The following table gives the calculated electron affinity and minimum direct gap of 8 films with (110) faces that contain nitrogen. The calculations were carried out with HSE06@PBE in GPAW 26.7.0. The structures used here had previously been relaxed with LDA.

```
crystal         crystal structure                     film  electron affinity (eV)  minimum direct gap (eV)
Si6AsN5O3(110)                  –  14 Å, As at the surface                   4.415                     2.27
Si6SbN5O3(110)                  –  14 Å, Sb at the surface                   4.113                     2.50
GaN(110)                        –   8 Å, Ga at the surface                   3.714                     2.93
Si6PN5O3(110)                   –   14 Å, P at the surface                   3.498                     2.96
Al2Ga3N5(110)                   –   8 Å, Al at the surface                   3.282                     3.28
AlN(110)              zinc blende                   18.5 Å                   2.417                     4.28
LiSi2N3(110)               Cmc2_1                    9.1 Å                   1.420                     5.24
Si2N2O(110)                Cmc2_1                   18.7 Å                   2.369                     5.50
```

At one end of the range lies Si6AsN5O3(110), with an electron affinity of 4.415 eV, and at the other end lies LiSi2N3(110), with an electron affinity of 1.420 eV. The minimum direct gap tends to be smaller where the electron affinity is larger. Comparison of Si2N2O(110) with LiSi2N3(110) shows a departure from this pattern. The electron affinity of Si2N2O(110) is larger (2.369 eV compared with 1.420 eV), whereas its minimum direct gap is larger (5.50 eV compared with 5.24 eV). The 4 crystals that contain oxygen have a mean electron affinity of 3.599 eV, while the mean for the remaining crystals is 2.708 eV.